**A table of crystals of three elements and their mean nearest-neighbour distance and effective electron mass**

This table collects 12 crystals of three elements together with their mean nearest-neighbour distance and effective electron mass. The values come from calculations with r2SCAN+rVV10, run in the unnamed plane-wave code. One column is different from the rest: the mean atomic mass follows from the formula and is not a calculated result.

```
crystal    structure  mean atomic mass (u)  mean nearest-neighbour distance (Å)  electron mass (mₑ)
H8C16S3   P2_12_12_1                  11.0                                1.245                3.58
ZrSi6C7          R3m                  24.6                                1.907                0.87
InB3N4          Imm2                  25.4                                1.521                1.02
ZnSeO4        I4_1/a                  34.7                                1.711                0.34
Sc2Ge2O5       P-3m1                  35.0                                2.191                0.59
LiYS2          I-42d                  40.0                                2.511                0.79
HfSiO4        P6_3mc                  45.1                                1.669                0.64
MgSn3O4           Cm                  55.6                                2.074                0.43
HfPdS4          P2/m                  68.9                                2.443                0.44
SiSbTe3          R-3                 106.5                                2.595                0.14
MoTe4Br          P-1                 114.4                                2.758                0.43
Sn3I5Br         P3m1                 118.9                                3.142                0.46
```

The effective electron mass runs from 0.14 mₑ for SiSbTe3 up to 3.58 mₑ for H8C16S3. There is a tendency here: a larger effective electron mass usually goes along with a lower mean atomic mass. Here is one case that does not fit: the effective electron mass is 0.46 mₑ for Sn3I5Br and 0.34 mₑ for ZnSeO4, while the mean atomic mass is 118.9 u for Sn3I5Br and 34.7 u for ZnSeO4, so Sn3I5Br has the higher mean atomic mass of the two. Averaged over the 3 crystals that contain sulfur, the effective electron mass is 1.60 mₑ. Over all the others, it is 0.55 mₑ.